Worked example: elastic constant C12, elastic constant C44, shear modulus and elastic constant C11 of crystals that contain vanadium

For this exercise, 18 crystals that contain vanadium were calculated with PET-OMat-S in UPET 0.3.1, and the table gives their elastic constant C12, elastic constant C44, shear modulus and elastic constant C11.

<table>
<tr><th>crystal</th><th>structure</th><th>C12 (GPa)</th><th>C44 (GPa)</th><th>shear modulus (GPa)</th><th>C11 (GPa)</th></tr>
<tr><td>VN</td><td>rock salt</td><td>138.01</td><td>114</td><td>148</td><td>573</td></tr>
<tr><td>VSnPbC</td><td>P3m1</td><td>42.13</td><td>21</td><td>28</td><td>105</td></tr>
<tr><td>Ti2V2CN</td><td>I-4m2</td><td>123.63</td><td>59</td><td>69</td><td>364</td></tr>
<tr><td>TiVMo2N4</td><td>P-6m2</td><td>196.86</td><td>182</td><td>198</td><td>587</td></tr>
<tr><td>VCu8</td><td>I4/mmm</td><td>72.98</td><td>76</td><td>43</td><td>210</td></tr>
<tr><td>YVAl6</td><td>I4mm</td><td>66.81</td><td>66</td><td>59</td><td>147</td></tr>
<tr><td>V3As2Se3</td><td>P-62m</td><td>82.51</td><td>11</td><td>23</td><td>159</td></tr>
<tr><td>Ti2VN3</td><td>I4/mmm</td><td>206.84</td><td>118</td><td>152</td><td>487</td></tr>
<tr><td>VCrCl2F6</td><td>Fm-3m</td><td>84.93</td><td>16</td><td>19</td><td>135</td></tr>
<tr><td>Ba2VBiO6</td><td>I4/m</td><td>92.58</td><td>25</td><td>43</td><td>190</td></tr>
<tr><td>VWC2</td><td>P3m1</td><td>189.11</td><td>38</td><td>34</td><td>258</td></tr>
<tr><td>ZrTaNbVC4</td><td>R3m</td><td>148.70</td><td>195</td><td>170</td><td>482</td></tr>
<tr><td>V3S2</td><td>R32</td><td>96.00</td><td>66</td><td>49</td><td>170</td></tr>
<tr><td>TiVCrN3</td><td>P3m1</td><td>166.90</td><td>161</td><td>131</td><td>422</td></tr>
<tr><td>VFe2N3</td><td>P-3m1</td><td>98.81</td><td>115</td><td>116</td><td>354</td></tr>
<tr><td>TiVO3</td><td>cubic perovskite</td><td>137.73</td><td>47</td><td>56</td><td>283</td></tr>
<tr><td>V3Mo5</td><td>Im-3m</td><td>154.02</td><td>53</td><td>72</td><td>379</td></tr>
<tr><td>TaNb2V3N6</td><td>P-6</td><td>228.00</td><td>166</td><td>153</td><td>471</td></tr>
</table>

- The shear modulus ranges from 19 GPa for VCrCl2F6 up to 198 GPa for TiVMo2N4.
- If we order the crystals by elastic constant C44, the shear modulus mostly increases along the list as well.
- A case that runs against it is VCu8, whose elastic constant C44 of 76 GPa exceeds the 53 GPa of V3Mo5, while its shear modulus of 43 GPa is lower than the value for V3Mo5, 72 GPa.
- The 7 crystals that contain nitrogen have a mean shear modulus of 138 GPa. The others have a mean of 54 GPa.